# The surface energy, band gap and electron affinity of films that contain chlorine, as calculated

All values in the table come from LDA calculations in Quantum ESPRESSO, and they cover the surface energy, band gap and electron affinity of 9 films that contain chlorine.

| crystal | crystal structure | film | surface energy (J/m²) | band gap (eV) | electron affinity (eV) |
|---|---|---|---|---|---|
| Cs2TeCl6(111) | Fm-3m | 11.6 Å | 0.122 | 2.40 | 3.8 |
| Cs2GeCl6(111) | Fm-3m | 17.1 Å | 0.134 | 2.00 | 4.7 |
| CsICl2(11-20) | R-3m | 12.0 Å | 0.146 | 2.08 | 3.8 |
| RbKCl2(110) | P4/mmm | 6.3 Å | 0.169 | 4.79 | 1.4 |
| KAuCl4(100) | I4/mcm | 7.1 Å | 0.175 | 1.60 | 5.5 |
| K2ICl(11-20) | R-3m | 9.1 Å | 0.275 | 3.64 | 1.9 |
| Li5Br2Cl3(11-20) | R-3m | 5.4 Å | 0.465 | 4.11 | 2.1 |
| PbClF(100) | P4/nmm | 10.0 Å | 0.479 | 3.34 | 3.2 |
| YClO(101) | P4/nmm | 9.9 Å | 1.155 | 4.21 | 2.5 |

Broadly speaking, a crystal with a larger band gap has a smaller electron affinity, but the pattern is not strict. YClO(101) doesn't follow this. Its band gap is larger than that of K2ICl(11-20) (4.21 eV against 3.64 eV), yet its electron affinity, 2.5 eV, is larger than the 1.9 eV of K2ICl(11-20). The 3 crystals that contain caesium have a mean electron affinity of 4.1 eV, and the others one of 2.8 eV.